# Crystals of space group C222 that contain oxygen: calculated lattice parameter b and volume per atom

Below are 18 crystals of space group C222 that contain oxygen with their lattice parameter b and volume per atom, as calculated using the unnamed plane-wave code with PBEsol.

| crystal | b (Å) | volume per atom (Å³) |
|---|---|---|
| HfSi3O8 | 9.02 | 9.899 |
| TiNb2RuO8 | 8.68 | 11.455 |
| Si2CO6 | 8.13 | 11.599 |
| SnC2O6 | 8.84 | 12.000 |
| Ti3SnO8 | 9.95 | 12.005 |
| Hf2TiVO8 | 10.00 | 12.445 |
| Hf2TiRuO8 | 9.96 | 12.718 |
| HfTiNb2O8 | 9.97 | 12.854 |
| HfTiTa2O8 | 9.92 | 12.899 |
| TiSn3O8 | 10.26 | 13.202 |
| ZrHf2TiO8 | 10.35 | 13.333 |
| ZrHfNb2O8 | 10.15 | 13.483 |
| LaScTa2O8 | 11.45 | 14.767 |
| Si4GeSnO12 | 9.22 | 15.385 |
| Si2SnO6 | 9.54 | 16.206 |
| Sn9Pb3O16 | 12.31 | 17.432 |
| Zr2TiO6 | 10.29 | 23.128 |
| Hf2SnO6 | 10.63 | 24.140 |

Volume per atom ranges from 9.899 Å³ for HfSi3O8 up to 24.140 Å³ for Hf2SnO6. Lattice parameter b and volume per atom tend to rise together here, with some exceptions. Against the tendency, Hf2TiVO8 shows a larger lattice parameter b than Si4GeSnO12 (10.00 Å vs. 9.22 Å), while its volume per atom is smaller (12.445 Å³ vs. 15.385 Å³). ZrHfNb2O8 and Zr2TiO6 have nearly the same lattice parameter b (10.15 Å and 10.29 Å) but clearly different volumes per atom (13.483 Å³ and 23.128 Å³).

As a caveat, a calculation of this type cannot confirm that all of these crystals can be made. Some are known only on paper.